For 13 crystals of two elements we calculated the maximum zone-centre phonon frequency without LO shift and Young's modulus with EAM in LAMMPS, and the results are in the table below. The mean atomic mass is not a calculated result. It follows directly from the formula.

| crystal | max. phonon at Γ, no LO shift (cm⁻¹) | mean atomic mass (u) | Young's modulus (GPa) |
|---|---|---|---|
| Ti2W5 (C2/m) | 324.63 | 145.0 | 300 |
| Ti5W3 (Im-3m) | 321.07 | 98.9 | 208 |
| Al5Cu (R-3c) | 303.72 | 33.1 | 87 |
| Al3Cu4 (R-3m) | 289.98 | 47.9 | 69 |
| CoNi2 (P-3m1) | 277.70 | 58.8 | 203 |
| W3Mo5 (C2/m) | 274.05 | 128.9 | 354 |
| Co3Ag (I4/mmm) | 261.26 | 71.2 | 127 |
| Zr2Ti3 (Cm) | 259.97 | 65.2 | 82 |
| NiPd (NiAs type) | 253.57 | 82.6 | 118 |
| CoW (CsCl type) | 239.50 | 121.4 | 250 |
| Ni2Cu7 (P-31m) | 235.31 | 62.5 | 149 |
| CuPd3 (Pmmm) | 224.54 | 95.7 | 134 |
| TaW6 (C2/m) | 216.91 | 183.4 | 366 |

On the whole, the mean atomic mass and the Young's modulus go up together: a higher mean atomic mass tends to come with a higher Young's modulus. NiPd and CoNi2 go the other way. Although the mean atomic mass of NiPd (82.6 u) is higher than that of CoNi2 (58.8 u), the Young's modulus of NiPd (118 GPa) is lower than that of CoNi2 (203 GPa). Averaged over the 5 crystals that contain tungsten, the Young's modulus is 296 GPa. For the rest it is 121 GPa. In terms of Young's modulus, Al3Cu4 sits at the low end with 69 GPa and TaW6 at the high end with 366 GPa.